Band gaps of crystals of four elements

For 6 crystals of four elements, this entry gives band gaps as obtained from PBE+D3(BJ) calculations in CP2K. Relaxed structures served as input, obtained beforehand with r2SCAN+D3(BJ). The column of mean atomic masses is taken from the formulas and not from the calculations.

| crystal | band gap (eV) | mean atomic mass (u) |
|---|---|---|
| MgCd2SnO4 (Amm2) | 0.7 | 54.0 |
| Al2Ga6TeSe7 (P3m1) | 0.6 | 72.0 |
| Bi2BrClO2 (Imma) | 2.3 | 94.2 |
| In8Te3Se3S2 (Pm) | 0.3 | 100.1 |
| GaIn3Te2Se2 (P3m1) | 0.3 | 103.4 |
| Sb4Te3Se2S (Cm) | 0.2 | 106.0 |

Crystals with a higher mean atomic mass tend to have a smaller band gap. Against the trend, Bi2BrClO2 combines a higher mean atomic mass than MgCd2SnO4 (94.2 u versus 54.0 u) with a larger band gap (2.3 eV versus 0.7 eV). Of the crystals listed, Bi2BrClO2 has the largest band gap, 2.3 eV, and Sb4Te3Se2S the smallest, 0.2 eV.